Calculated degree of spin polarisation near the Fermi level, net spin moment per atom and density of states near the Fermi level of crystals of three elements

Using PBE as implemented in FLEUR, we computed the degree of spin polarisation near the Fermi level, net spin moment per atom and density of states near the Fermi level of 15 crystals of three elements. The table below summarizes these values. All structures had previously been relaxed with PBEsol, a different method from the one used for the properties.

| crystal | degree of spin polarisation (%) | net moment per atom (μB) | DOS within 0.2 eV of the Fermi level (states/eV per atom) |
|---|---|---|---|
| MnFe4Co3 (Pm) | 3 | 2.174 | 0.86 |
| Fe4Co5Pd (Cmmm) | 63 | 1.941 | 0.90 |
| DyPtBi (half-Heusler) | 97 | 1.627 | 5.22 |
| FeCoNi (P3m1) | 63 | 1.561 | 1.23 |
| Fe2TeSe (Pmmn) | 22 | 0.807 | 0.97 |
| BaFeO3 (cubic perovskite) | 21 | 0.699 | 0.23 |
| Cr4C3N (Pm-3m) | 43 | 0.667 | 0.86 |
| BaCrO3 (cubic perovskite) | 99 | 0.400 | 0.67 |
| Ni2AuPd (I-4m2) | 76 | 0.353 | 1.51 |
| VMnP2 (P-3m1) | 7 | 0.314 | 0.71 |
| KFe2As2 (I4/mmm) | 65 | 0.302 | 0.81 |
| FeCoB2 (Pmn2_1) | 67 | 0.268 | 0.61 |
| VFeO4 (Cmmm) | 70 | 0.247 | 0.64 |
| HfVN2 (Imm2) | 23 | 0.192 | 0.49 |
| Ga3Co2Ir (P4/mmm) | 28 | 0.096 | 0.40 |

The net spin moment per atom and the density of states near the Fermi level largely move together, so a larger net spin moment per atom mostly comes with a higher density of states near the Fermi level. The trend does not hold for BaFeO3 and KFe2As2. Although the net spin moment per atom of BaFeO3, 0.699 μB, is larger than that of KFe2As2, 0.302 μB, its density of states near the Fermi level is lower, at 0.23 states/eV per atom against 0.81 states/eV per atom.

The comparison of MnFe4Co3 with Ni2AuPd departs from the tendency as well, since MnFe4Co3 has the larger net spin moment per atom, 2.174 μB compared with 0.353 μB, while its density of states near the Fermi level is lower, at 0.86 states/eV per atom against 1.51 states/eV per atom. The 3 crystals that contain vanadium have a mean net spin moment per atom of 0.251 μB, while the others average 0.908 μB.